The following table collects degree of spin polarisation near the Fermi level, maximum atomic spin moment and density of states near the Fermi level for 8 crystals of space group P6_3/mmc. These are calculated values, obtained with PBEsol using VASP.

```
crystal,degree of spin polarisation (%),max. spin moment of an atom (μB),DOS within 0.2 eV of the Fermi level (states/eV per atom)
CrGe,59,2.08,0.5
FeAs,47,1.54,1.2
GdCrGe3,63,6.66,0.4
TiCuBi,6,0.60,1.0
V3Si,6,0.11,1.4
InCoCu,43,1.15,0.7
CrNiGe,2,1.71,0.8
Mn3Al,57,1.03,1.6
```

Of all the crystals listed, Mn3Al has the highest density of states near the Fermi level, at 1.6 states/eV per atom. The lowest density of states near the Fermi level belongs to GdCrGe3, at 0.4 states/eV per atom. If we compare the maximum atomic spin moment with the density of states near the Fermi level, we see a general tendency for a larger maximum atomic spin moment to come with a lower density of states near the Fermi level.

FeAs and TiCuBi are one example that goes against this tendency. FeAs has the larger maximum atomic spin moment (1.54 μB against 0.60 μB), but its density of states near the Fermi level is higher: 1.2 states/eV per atom against 1.0 states/eV per atom. Among the crystals, 3 contain germanium. Their mean density of states near the Fermi level is 0.6 states/eV per atom, against 1.2 states/eV per atom for the other crystals.